Table of change in volume per atom and distance to the site's neighbours for point defects in crystals that contain nitrogen

The table lists change in volume per atom and distance to the site's neighbours for 14 point defects in crystals that contain nitrogen. I calculated every value with SevenNet-l3i5, running SevenNet.

| crystal | crystal structure | defect | change in volume (%) | mean distance to neighbours (Å) |
|---|---|---|---|---|
| BeSiN2 | I-42d | O-doped, cell of 32 atoms | 0.51 | 1.845 |
| Si3N4 | I-43d | Al-doped, cell of 56 atoms | 0.52 | 1.861 |
| WMoN2 | P3m1 | 11.1% Mn | -0.65 | 1.925 |
| YAlGa4N6 | P3m1 | 5.56% C | 0.30 | 1.968 |
| Al3GaIn2N6 | Cm | C-doped, cell of 36 atoms | 0.88 | 1.999 |
| Si2GeN4 | Imma | O-doped, cell of 28 atoms | 0.63 | 2.006 |
| Si3Ge9N16 | P1 | Sn-doped, cell of 28 atoms | 2.67 | 2.021 |
| SiN2 | Pa-3 | Zn-doped, cell of 48 atoms | 0.85 | 2.071 |
| TiMoN2 | P6_3/mmc | Fe-doped, cell of 32 atoms | -1.54 | 2.096 |
| GaAlN2 | P3m1 | 25% Sn | 5.24 | 2.217 |
| Sc3Ga2N5 | C2/m | O-doped, cell of 30 atoms | 0.85 | 2.297 |
| Hf4CN2 | I4/mmm | B-doped, cell of 35 atoms | 1.03 | 2.327 |
| TaNbN2 | Pmm2 | P-doped, cell of 32 atoms | 2.16 | 2.376 |
| RuMoN2 | P6_3/mmc | 25% Sn | 5.95 | 2.676 |

The largest distance to the site's neighbours belongs to RuMoN2 with 25% Sn (2.676 Å), while O-doped BeSiN2 has the smallest (1.845 Å). Crystals with a larger change in volume per atom mostly have a larger distance to the site's neighbours as well, though not in every case. Al-doped Si3N4 and Fe-doped TiMoN2 go the other way. The change in volume per atom is 0.52 % for Al-doped Si3N4 and -1.54 % for Fe-doped TiMoN2, so larger for Al-doped Si3N4, but the distance to the site's neighbours of Al-doped Si3N4 is smaller, 1.861 Å against 2.096 Å. Averaged over the 5 crystals that contain silicon, the distance to the site's neighbours comes to 1.961 Å. For the rest it is 2.209 Å.